For 11 crystals that contain silicon, we calculated the density and volume per atom with LDA in CP2K, and the results are collected below. The column for mean atomic mass is derived from the formula alone and is not a calculated result.

```
crystal	structure	density (g/cm³)	mean atomic mass (u)	volume per atom (Å³)
ZrTiSi2	Pmn2_1	5.2	48.82	15.5
LaSi	Pnma	5.6	83.50	24.6
Ti5SiB2	I4/mcm	4.7	36.13	12.7
ZrSiO4	Cmmm	5.0	30.55	10.1
Si6GeSnC4	P1	4.3	33.99	13.2
TiMoSi4	F222	5.3	42.69	13.3
ZrSi3Ge5Pb	P1	6.0	74.58	20.5
SiGe5	Imm2	5.1	65.21	21.4
Co3NiSi4	R3	6.9	43.48	10.4
MgSiP2	R-3m	2.9	28.58	16.3
CaMgSi	half-Heusler	2.1	30.82	24.5
```

- The density is highest for Co3NiSi4 and lowest for CaMgSi, at 6.9 g/cm³ and 2.1 g/cm³ respectively.
- There is a general tendency here: where the mean atomic mass is higher, the density is usually higher as well.
- Comparing LaSi and Co3NiSi4 shows an exception. The mean atomic mass is higher for LaSi (83.50 u) than for Co3NiSi4 (43.48 u). The density, however, is lower for LaSi (5.6 g/cm³) than for Co3NiSi4 (6.9 g/cm³).
- Density is mean atomic mass over volume per atom, so the larger volume per atom of LaSi (24.6 Å³, compared with 10.4 Å³ for Co3NiSi4) outweighs its heavier atoms and makes it the less dense crystal.
- ZrSiO4 and CaMgSi have almost the same mean atomic mass (30.55 u and 30.82 u), but their density differs clearly: 5.0 g/cm³ against 2.1 g/cm³.